For this table we took 7 crystals of space group P-3m1 that contain nitrogen and ran PBEsol calculations in VASP to get their lattice parameter a, formation energy and density of states near the Fermi level. The mean atomic mass in the table was not a calculated result. It followed directly from the formula.

| crystal | mean atomic mass (u) | a (Å) | formation energy (eV/atom) | DOS within 0.2 eV of the Fermi level (states/eV per atom) |
|---|---|---|---|---|
| TaW2MoN4 | 88 | 2.846 | −0.6509 | 0.42 |
| HfCrN2 | 65 | 3.008 | −1.0240 | 0.34 |
| TaW2N3 | 98 | 2.834 | −0.3640 | 0.48 |
| Hf2TiN3 | 74 | 3.126 | −1.9527 | 0.34 |
| ZrAlN2 | 37 | 2.992 | −1.3310 | 0.24 |
| Ta4CN3 | 97 | 3.047 | −0.9888 | 0.31 |
| Ti4In2CN | 56 | 3.094 | −0.9996 | 0.40 |

When we lined up lattice parameter a against formation energy, the crystals with a larger lattice parameter a mostly had a lower formation energy, though not in every case. Take Ta4CN3 and ZrAlN2. Ta4CN3 had a larger lattice parameter a (3.047 Å vs. 2.992 Å) but a higher formation energy (−0.9888 eV/atom vs. −1.3310 eV/atom), which went against the trend. Hf2TiN3 stood out with the largest lattice parameter a of the set, 3.126 Å, and TaW2N3 with the smallest lattice parameter a, 2.834 Å. We grouped together the 3 crystals that contain tantalum. Their lattice parameter a averaged 2.909 Å, while the other crystals averaged 3.055 Å.